### Calculated mean nearest-neighbour distance and formation energy of crystals of space group Cmmm

Calculations with PBE in VASP were carried out for 12 crystals of space group Cmmm. The table gives the resulting mean nearest-neighbour distance and formation energy. Unlike the other columns, the mean atomic mass is derived from the formula alone and was not calculated.

```
crystal	mean atomic mass (u)	mean nearest-neighbour distance (Å)	formation energy (eV/atom)
Hf2SiGeO8	49	1.89	-2.718
YTi2Al3O9	27	1.90	-2.603
ReW2O9	58	1.91	-1.943
Hf3GeO8	61	2.00	-3.013
Lu3TaO7	74	2.08	-3.400
Sc5InN6	35	2.24	-1.515
YRh2ReSi2	90	2.56	-0.713
GdGa2Fe	88	2.61	-0.406
NbWMo2	117	2.73	-0.049
Al7Pt	48	2.74	-0.234
SrPd3Pt2	133	2.78	-0.467
BaNaAl8	38	2.82	-0.088
```

There is a general tendency for the mean nearest-neighbour distance to be larger in crystals with a higher formation energy. Not every pair follows the trend, however. YTi2Al3O9 has a higher formation energy than Lu3TaO7, with −2.603 eV/atom compared with −3.400 eV/atom, but its mean nearest-neighbour distance of 1.90 Å is smaller than the 2.08 Å of Lu3TaO7.